## Films with (110) faces and their ionisation energy, band gap and electron affinity

The table below lists the ionisation energy, band gap and electron affinity of 17 films with (110) faces, as calculated with LDA in SIESTA 5.4.2. Before the present calculations, all structures were relaxed with PBE.

```json
[
  {"crystal": "In2Ge2O7(110)", "crystal structure": "C2/m", "film": "5.3 Å", "ionisation energy (eV)": 7.6, "band gap (eV)": 1.3, "electron affinity (eV)": 6.241},
  {"crystal": "ScAsO4(110)", "crystal structure": "I4_1/amd", "film": "4.8 Å", "ionisation energy (eV)": 8.0, "band gap (eV)": 3.0, "electron affinity (eV)": 5.038},
  {"crystal": "GeSe2(110)", "crystal structure": "I-42d", "film": "15.0 Å", "ionisation energy (eV)": 6.2, "band gap (eV)": 1.3, "electron affinity (eV)": 4.872},
  {"crystal": "GaN(110)", "crystal structure": "zinc blende", "film": "6.4 Å", "ionisation energy (eV)": 6.0, "band gap (eV)": 1.6, "electron affinity (eV)": 4.477},
  {"crystal": "GeSn(110)", "crystal structure": "zinc blende", "film": "11.0 Å, H-capped", "ionisation energy (eV)": 4.5, "band gap (eV)": 0.2, "electron affinity (eV)": 4.255},
  {"crystal": "GaCuSe2(110)", "crystal structure": "I-42d", "film": "4.0 Å", "ionisation energy (eV)": 5.9, "band gap (eV)": 1.9, "electron affinity (eV)": 4.008},
  {"crystal": "ZnBeO2(110)", "crystal structure": "I-42d", "film": "4.6 Å", "ionisation energy (eV)": 6.6, "band gap (eV)": 2.8, "electron affinity (eV)": 3.846},
  {"crystal": "Si(110)", "crystal structure": "Ia-3", "film": "7.1 Å, H-capped", "ionisation energy (eV)": 4.8, "band gap (eV)": 1.1, "electron affinity (eV)": 3.719},
  {"crystal": "TaAlO4(110)", "crystal structure": "C2/m", "film": "10.9 Å", "ionisation energy (eV)": 7.3, "band gap (eV)": 3.6, "electron affinity (eV)": 3.690},
  {"crystal": "Na2LiGaAs2(110)", "crystal structure": "Cmce", "film": "13.9 Å", "ionisation energy (eV)": 4.1, "band gap (eV)": 0.6, "electron affinity (eV)": 3.531},
  {"crystal": "Sc2Si2O7(110)", "crystal structure": "C2/m", "film": "10.2 Å", "ionisation energy (eV)": 7.4, "band gap (eV)": 3.9, "electron affinity (eV)": 3.468},
  {"crystal": "SiC(110)", "crystal structure": "zinc blende", "film": "12.4 Å, H-capped", "ionisation energy (eV)": 5.2, "band gap (eV)": 1.8, "electron affinity (eV)": 3.433},
  {"crystal": "Sc4AlN5(110)", "crystal structure": "I4/mmm", "film": "8.9 Å", "ionisation energy (eV)": 3.7, "band gap (eV)": 0.3, "electron affinity (eV)": 3.352},
  {"crystal": "SiGe2Sn(110)", "crystal structure": "I-42d", "film": "4.2 Å, H-capped", "ionisation energy (eV)": 5.1, "band gap (eV)": 1.8, "electron affinity (eV)": 3.304},
  {"crystal": "Sc2InN3(110)", "crystal structure": "I4/mmm", "film": "6.9 Å", "ionisation energy (eV)": 4.3, "band gap (eV)": 1.1, "electron affinity (eV)": 3.188},
  {"crystal": "MgSiN2(110)", "crystal structure": "I-42d", "film": "6.5 Å", "ionisation energy (eV)": 5.4, "band gap (eV)": 2.3, "electron affinity (eV)": 3.039},
  {"crystal": "ScAlN2(110)", "crystal structure": "P4/mmm", "film": "4.3 Å", "ionisation energy (eV)": 3.8, "band gap (eV)": 1.2, "electron affinity (eV)": 2.592}
]
```

The band gap ranges from 0.2 eV for GeSn(110) to 3.9 eV for Sc2Si2O7(110). A tendency can be seen in the table: a larger band gap mostly comes with a higher ionisation energy.

Compare MgSiN2(110) with In2Ge2O7(110). The band gap is larger for MgSiN2(110) (2.3 eV, against 1.3 eV), while the ionisation energy of MgSiN2(110) is lower (5.4 eV, against 7.6 eV). Likewise, SiC(110) has a larger band gap than GeSe2(110), 1.8 eV as opposed to 1.3 eV, but its ionisation energy of 5.2 eV is lower than that of GeSe2(110), which is 6.2 eV. Separating the 5 crystals that contain oxygen from the others gives mean band gaps of 2.9 eV and 1.3 eV, respectively.